### Maximum zone-centre phonon frequency without LO shift, formation energy and minimum optical phonon frequency of crystals that contain scandium

For 15 crystals that contain scandium we have calculated the maximum zone-centre phonon frequency without LO shift, formation energy and minimum optical phonon frequency with PBEsol, using the unnamed code, and the results are collected in the following table.

```
crystal     structure  max. phonon at Γ, no LO shift (cm⁻¹)  formation energy (eV/atom)  min. optical phonon at Γ (cm⁻¹)
LaScPb         I4/mmm                                 203.2                     -0.5213                               51
ScAu7Pt          Imm2                                 221.8                     -0.3013                               66
Sc4CoIr7         C2/m                                 284.6                     -0.7001                              -45
Sc3S2            R-3m                                 345.6                     -1.6128                              134
Sc2Al3Pd3       P-4m2                                 355.9                     -0.6855                               57
Sc3InN          Pm-3m                                 488.5                     -1.2340                              153
Sc3TiN4         Pm-3m                                 569.6                     -2.0268                              236
YSc4N5           R-3m                                 623.7                     -1.9903                              116
Y2ScAlN4          R3m                                 637.5                     -1.6220                              117
Sc3AlN4          C2/m                                 665.7                     -1.8128                              200
Sc2Pb3O5F2     I4/mmm                                 674.8                     -2.4192                             -106
ScGa2InN4        P3m1                                 677.9                     -0.6519                               76
Sr2ScRuO6       Fm-3m                                 818.6                     -2.5577                             -123
Sc2TaN3O         Immm                                 825.3                     -1.5716                             -348
Ba2Sc3GaO8         P3                                 875.1                     -2.9504                             -112
```

The highest formation energy in the table belongs to ScAu7Pt (-0.3013 eV/atom), the lowest to Ba2Sc3GaO8 (-2.9504 eV/atom). On the whole, the formation energy is lower where the maximum zone-centre phonon frequency without LO shift is higher. This is a tendency, not a strict law. Compare ScGa2InN4 with Sc3S2. The maximum zone-centre phonon frequency without LO shift is 677.9 cm⁻¹ for ScGa2InN4 and 345.6 cm⁻¹ for Sc3S2, so that of ScGa2InN4 is higher. Even so, the formation energy of ScGa2InN4, -0.6519 eV/atom, is higher than that of Sc3S2, -1.6128 eV/atom. Averaged over the 4 crystals that contain oxygen, the formation energy comes to -2.3747 eV/atom, compared with -1.1963 eV/atom for the rest. In maximum zone-centre phonon frequency without LO shift, Sc3AlN4 and ScGa2InN4 are almost alike, at 665.7 cm⁻¹ and 677.9 cm⁻¹. In formation energy they are not: Sc3AlN4 has -1.8128 eV/atom, ScGa2InN4 has -0.6519 eV/atom. By convention, imaginary phonon frequencies are listed in the table as negative numbers. A structure with such a frequency is not stable in this form. Whether all of these crystals can be made is not something a calculation of this kind can show, and some are known only on paper.